**Computed distance to the site's neighbours and change in volume per atom of tin-doped crystals that contain oxygen**

Here is a table of 10 tin-doped crystals that contain oxygen with their distance to the site's neighbours and change in volume per atom, all calculated with MACE-MPA-0 in MACE 0.3.16.

```
crystal    crystal structure                      defect  mean distance to neighbours (Å)  change in volume (%)
NaLiNb2O6                 R3  Sn-doped, cell of 40 atoms                             2.04                  1.75
LiTaO3                  Cmcm  Sn-doped, cell of 30 atoms                             2.06                 -0.10
Li2NbAsO6                 R3  Sn-doped, cell of 40 atoms                             2.10                  4.28
ScSbO4                  Cmmm  Sn-doped, cell of 24 atoms                             2.10                  0.47
KSbO3                    R-3  Sn-doped, cell of 40 atoms                             2.11                  0.30
ScAuO2                  R-3m  Sn-doped, cell of 28 atoms                             2.12                  0.52
PbSb2S3O3                 Cm  Sn-doped, cell of 27 atoms                             2.12                  0.39
GaInO3                   R32  Sn-doped, cell of 40 atoms                             2.12                  0.13
TaNbB2O8               I-4m2  Sn-doped, cell of 48 atoms                             2.14                  0.72
MgZnO2                  P3m1  Sn-doped, cell of 36 atoms                             2.33                  2.52
```

The largest change in volume per atom in the table belongs to Sn-doped Li2NbAsO6 (4.28 %), and the smallest to Sn-doped LiTaO3 (-0.10 %). In this table there is no clear relation between the distance to the site's neighbours and the change in volume per atom. If you take only the 3 crystals that contain niobium, their mean change in volume per atom is 2.25 %. For the others it is 0.60 %. A similar distance to the site's neighbours does not mean a similar change in volume per atom. Sn-doped Li2NbAsO6 has 2.10 Å and Sn-doped KSbO3 has 2.11 Å, yet the changes in volume per atom are 4.28 % and 0.30 %.